Calculated density of states near the Fermi level, minimum optical phonon frequency and formation energy for crystals that contain thorium

The table contains 11 crystals that contain thorium together with their density of states near the Fermi level, minimum optical phonon frequency and formation energy, which were calculated with r2SCAN in the unnamed code.

| crystal | structure | DOS within 0.2 eV of the Fermi level (states/eV per atom) | min. optical phonon at Γ (cm⁻¹) | formation energy (eV/atom) |
|---|---|---|---|---|
| ThIr5 | P6/mmm | 0.99 | 10.0 | -0.459 |
| ThSbS | P4/nmm | 0.40 | 60.3 | -1.554 |
| Th2Ge | I4/mcm | 0.61 | 50.1 | -0.647 |
| ThSn3 | Cu3Au type | 0.70 | 71.7 | -0.423 |
| ThNi2Ge2 | I4/mmm | 0.54 | 42.1 | -0.720 |
| ThHg2 | P6_3/mmc | 0.30 | 57.8 | -0.368 |
| Th2BiN2 | I4/mmm | 0.16 | 51.6 | -1.726 |
| Th3Si2 | P4/mbm | 0.79 | 65.7 | -0.692 |
| ThCd2 | P6/mmm | 0.75 | 66.5 | -0.214 |
| Th2Tl | I4/mcm | 1.00 | 42.6 | -0.177 |
| ThRh2 | P6_3/mmc | 0.25 | 60.8 | -0.842 |

At the top end, the formation energy of Th2Tl was -0.177 eV/atom. At the bottom end was Th2BiN2, with a formation energy of -1.726 eV/atom. When the crystals were compared, those with a higher formation energy mostly also had a higher density of states near the Fermi level. ThHg2 and Th3Si2 went against this. With -0.368 eV/atom, ThHg2 had a higher formation energy than Th3Si2, which had -0.692 eV/atom. Even so, the density of states near the Fermi level of ThHg2, 0.30 states/eV per atom, was lower than that of Th3Si2, 0.79 states/eV per atom.